The table lists distance to the site's neighbours and change in volume per atom for 7 point defects in crystals that contain sulfur, calculated with rSCAN in GPAW.

```
crystal  crystal structure    defect  mean distance to neighbours (Å)  change in volume (%)
TiSn3S8               R-3m   12.5% I                            3.028                 7.638
LiGaS2                 R3m  12.5% Br                            2.709                 7.434
Li3NbS4              P-43m  16.7% Ga                            2.697                 5.980
Co3S4                Fd-3m  12.5% Te                            2.462                 4.475
TaCu3S4              P-43m    25% Cl                            2.902                 3.506
Zn2SeS                P3m1    25% Li                            2.466                 1.344
ZnS            zinc blende     25% N                            1.955               -12.225
```

In most cases, the change in volume per atom increases as the distance to the site's neighbours does. TaCu3S4 with 25% Cl departs from this. Its distance to the site's neighbours is larger than that of Li3NbS4 with 16.7% Ga (2.902 Å against 2.697 Å), yet its change in volume per atom is smaller (3.506 % against 5.980 %). Of the crystals listed, TiSn3S8 with 12.5% I has the largest change in volume per atom (7.638 %) and ZnS with 25% N the smallest change in volume per atom (-12.225 %).